**Surface energy and mean nearest-neighbour distance across films with (010) faces that contain molybdenum**

Below are the surface energy and mean nearest-neighbour distance of 7 films with (010) faces that contain molybdenum, all computed with EAM using LAMMPS 22 Jul 2025.

```
crystal,crystal structure,film,surface energy (J/m²),mean nearest-neighbour distance (Å)
TiMo2(010),P2_1/m,11.0 Å,1.9,2.71
Ta2WMo2(010),Cm,6.8 Å,2.2,2.73
Ta2W2Mo(010),Fmm2,4.6 Å,2.2,2.72
WMo3(010),Cmmm,4.4 Å,2.3,2.69
W2Mo3(010),Fmmm,6.7 Å,2.3,2.71
TaW3Mo(010),Fmm2,6.7 Å,2.4,2.73
W3Mo2(010),Fmmm,4.4 Å,2.4,2.70
```

Across these crystals, surface energy and mean nearest-neighbour distance do not follow each other in any clear way.